Quantum ESPRESSO 7.5 was used with PBE to calculate the outward shift of the neighbours and maximum shift of a host atom of the 17 point defects in crystals that contain tellurium tabulated below.

| crystal | crystal structure | defect | mean outward shift of neighbours (Å) | max. shift of a host atom (Å) |
|---|---|---|---|---|
| Cr2TeSe | P-3m1 | Se-on-Te antisite, cell of 32 atoms | -0.11 | 0.1 |
| PtTe | R-3m | Te-on-Pt antisite, cell of 28 atoms | 0.22 | 0.4 |
| Cs4CdHgTe2 | R-3m | Te vacancy, −2% biaxial strain in the (0001) plane, cell of 31 atoms | 0.02 | 0.2 |
| Y2MgTe4 | P-6m2 | Y vacancy, cell of 27 atoms | -0.04 | 0.2 |
| ZnTe | wurtzite | Te vacancy, cell of 35 atoms | -0.08 | 1.3 |
| PtTeSe | P3m1 | Te vacancy, cell of 26 atoms | 0.02 | 0.1 |
| Cd3Hg3Te4Se2 | P3m1 | Hg vacancy (site 1 of 3), cell of 35 atoms | -0.29 | 0.3 |
| MgZnCd2Te4 | I-4 | Cd-on-Zn antisite, cell of 32 atoms | 0.15 | 0.1 |
| AgAuTe4 | P2/c | Ag vacancy, cell of 23 atoms | -0.07 | 0.2 |
| Sc4GeTe7 | P-3m1 | Te vacancy (site 3 of 4), cell of 35 atoms | 0.25 | 0.3 |
| Ge2Sb2Te5 | Cm | Sb-on-Te antisite (site 2 of 5), cell of 36 atoms | -0.04 | 0.1 |
| Zn2TeSe | P3m1 | Zn vacancy (next to 1 Se and 3 Te), cell of 35 atoms | -0.21 | 0.2 |
| ZnCdTeSe | Cm | Zn vacancy, +2.25% biaxial strain in the (11-20) plane, cell of 31 atoms | -0.09 | 0.2 |
| CaPbTe2 | P4/mmm | Te vacancy (next to 4 Ca and 2 Pb), cell of 31 atoms | 0.02 | 0.2 |
| Zn4CdHgTe6 | P3m1 | Zn-on-Te antisite (site 5 of 6), cell of 36 atoms | 0.00 | 1.0 |
| Zn3Te2Se | Cmc2_1 | Zn vacancy (site 1 of 3), cell of 23 atoms | -0.18 | 0.2 |
| Pb4TeSeS2 | R3m | S-on-Se antisite, −2% biaxial strain in the (0001) plane, cell of 32 atoms | -0.06 | 0.1 |

The values of outward shift of the neighbours span from -0.29 Å (the Hg vacancy in Cd3Hg3Te4Se2) up to 0.25 Å (the Te vacancy in Sc4GeTe7). Sorting by outward shift of the neighbours does not bring the values of maximum shift of a host atom into any recognisable order. Taking only the 7 crystals that contain selenium, the mean outward shift of the neighbours comes to -0.13 Å. The other crystals give a mean of 0.04 Å.